## Computed values for crystals of space group P3m1: minimum direct gap, effective electron mass and effective hole mass

This table gives calculated values of the minimum direct gap, effective electron mass and effective hole mass for 14 crystals of space group P3m1. The calculations were carried out with PBEsol in GPAW 26.7.0. The mean atomic mass needs no calculation, since it is determined by the formula of each crystal.

```
crystal       mean atomic mass (u)  minimum direct gap (eV)  electron mass (mₑ)  hole mass (mₑ)
Sc5Al3N8                     26.11                    1.871                0.56             0.4
MgZnS2                       38.45                    2.381                0.20             0.5
ScAl2In3N6                   43.95                    0.772                0.17             0.5
MgZnSe2                      61.91                    1.577                0.13             0.3
LiAg2BrCl2                   62.25                    1.667                0.29             0.7
Mg6Te5Se                     71.90                    1.976                0.21             0.5
Mg2Zn4Te3Se3                 77.49                    0.664                0.13             0.3
Zn4TeSe3                     78.25                    0.506                0.09             0.2
Zn3Te2S                      80.57                    0.387                0.11             0.2
Mg3Zn3Te5Se                  82.17                    0.953                0.19             0.3
ZnBeTe2                      82.40                    1.948                0.39             0.3
ZnPbS2                       84.17                    1.425                0.41             0.6
MgHg2PbS4                    95.12                    0.504                0.13             0.3
MgCdHgTe3                   120.02                    0.373                0.04             0.1
```

A larger effective electron mass usually goes together with a larger minimum direct gap in this table. A case that does not fit is that of ZnPbS2 and MgZnS2. The effective electron mass is 0.41 mₑ for ZnPbS2 and 0.20 mₑ for MgZnS2, and the minimum direct gap is 1.425 eV and 2.381 eV, so the crystal with the larger effective electron mass here has the smaller minimum direct gap.